Here we collect 8 crystals that contain gallium. For each one the table gives the mean nearest-neighbour distance and estimated Vickers hardness, calculated with PET-OMat-S using UPET.

```
crystal,mean nearest-neighbour distance (Å),estimated Vickers hardness (GPa)
AlGa2B3N6 (Cm),1.65,19.5
GaP (zinc blende),2.38,7.5
Al3Ga2InP6 (Cm),2.39,6.6
AlGaIn2As2P2 (Pmm2),2.48,5.1
Al8GaInAs10 (Cm),2.49,5.7
Al2GaIn3As3P3 (P31m),2.50,4.9
Ga3In3SbAs4P (Pm),2.54,4.4
Al2GaInSb4 (P-42m),2.73,3.8
```

Crystals with a higher estimated Vickers hardness tend to have a smaller mean nearest-neighbour distance, though not in every case. The tendency does not hold for Al8GaInAs10 and AlGaIn2As2P2. The estimated Vickers hardness of Al8GaInAs10 is 5.7 GPa and that of AlGaIn2As2P2 is 5.1 GPa, but the mean nearest-neighbour distance of Al8GaInAs10 (2.49 Å) is larger than that of AlGaIn2As2P2 (2.48 Å).